For 11 crystals that contain ruthenium, the net spin moment per atom and density of states near the Fermi level were calculated with LDA, using SIESTA, and are given in the following table. Before these calculations, the structures were relaxed with PBE. No calculation enters the mean atomic mass, which is given by the formula of each crystal.

| crystal | structure | mean atomic mass (u) | net moment per atom (μB) | DOS within 0.2 eV of the Fermi level (states/eV per atom) |
|---|---|---|---|---|
| Al5CoNi3Ru | Amm2 | 47.1 | 0.024 | 0.57 |
| Al4CoNi2Ru | R-3m | 48.2 | 0.000 | 0.67 |
| Sr2RuO4 | I4/mmm | 48.6 | 0.000 | 0.50 |
| Sr2RuSnO6 | C2/m | 49.1 | 0.200 | 0.49 |
| Al5Co3Ru2 | P-6m2 | 51.4 | 0.130 | 0.89 |
| Sr2HfRuO6 | C2/m | 55.1 | 0.196 | 0.31 |
| CoRuB | Fmmm | 56.9 | 0.427 | 1.05 |
| SrRuS3 | cubic perovskite | 57.0 | 0.409 | 1.11 |
| SrRu2PbO6 | I-42m | 59.3 | 0.283 | 0.67 |
| MnCo2RuSn2 | P-3m1 | 85.2 | 0.864 | 0.50 |
| CoPdPtRu | Pmmm | 115.4 | 0.613 | 1.68 |

The 3 crystals that contain aluminium have a mean net spin moment per atom of 0.051 μB. For the remaining crystals the mean is 0.374 μB. The mean atomic mass and the net spin moment per atom tend to rise together across the table. The tendency does not hold for SrRu2PbO6 and CoRuB. With a mean atomic mass of 59.3 u, SrRu2PbO6 exceeds CoRuB (56.9 u), but the net spin moment per atom of SrRu2PbO6, 0.283 μB, is smaller than that of CoRuB, 0.427 μB.